**Calculated band gaps of crystals that contain hafnium**

For 9 crystals that contain hafnium, we calculated the band gaps with WC, using SIESTA, and gathered the results in the table. For the geometry, an earlier relaxation with PBE was used. Unlike the other properties, the mean atomic mass needs no calculation beyond simple arithmetic, since it comes straight from the formula.

```
crystal      structure  band gap (eV)  mean atomic mass (u)
HfMn6Sn6        P6/mmm            0.0                    94
Hf3Co3Si2Ge      P-62m            0.0                    93
Hf2SiN4          I-42d            1.4                    63
Hf4NbC5           R-3m            0.0                    87
ZrHfO4            P2_1            3.6                    56
Hf4CN2           I-4m2            0.0                   108
ZrHf2O6           Immm            3.4                    60
Zr2HfGeO8           P1            3.9                    47
ZrHf3O8            P-1            4.3                    63
```

A higher mean atomic mass mostly comes with a smaller band gap. ZrHf3O8 and ZrHfO4 go against this trend. ZrHf3O8 has the higher mean atomic mass (63 u against 56 u), yet its band gap is larger, at 4.3 eV against 3.6 eV. Among the 4 crystals that contain oxygen, the mean band gap is 3.8 eV. The remaining crystals average 0.3 eV.